### Results for point defects in crystals that contain barium: maximum atomic spin moment and gap between filled and empty levels

Using ABINIT 10.8.3 with PBEsol, we calculated the maximum atomic spin moment and gap between filled and empty levels of 7 point defects in crystals that contain barium. The table summarizes the values.

<table>
<tr><th>crystal</th><th>crystal structure</th><th>defect</th><th>max. spin moment of an atom (μB)</th><th>gap between filled and empty levels (eV)</th></tr>
<tr><td>BaSr3F8</td><td>C2/m</td><td>16.7% Sc</td><td>0.626</td><td>0.00</td></tr>
<tr><td>Ba2HfTiO6</td><td>P4mm</td><td>N-doped, cell of 30 atoms</td><td>0.610</td><td>0.22</td></tr>
<tr><td>BaClF</td><td>P4/nmm</td><td>S-doped, cell of 24 atoms</td><td>0.455</td><td>0.35</td></tr>
<tr><td>BaB2S4</td><td>Cc</td><td>B interstitial, cell of 29 atoms</td><td>0.316</td><td>0.54</td></tr>
<tr><td>Ba2ZrO4</td><td>I4/mmm</td><td>Bi-doped, cell of 35 atoms</td><td>0.178</td><td>0.31</td></tr>
<tr><td>BaPbF6</td><td>R-3m</td><td>F vacancy, +1.6% biaxial strain in the (0001) plane, cell of 23 atoms</td><td>0.166</td><td>0.20</td></tr>
<tr><td>Ba3Si6N4O9</td><td>P3</td><td>N vacancy (site 1 of 2), cell of 43 atoms</td><td>0.106</td><td>0.00</td></tr>
</table>

There is no clear connection between the gap between filled and empty levels and the maximum atomic spin moment of these crystals.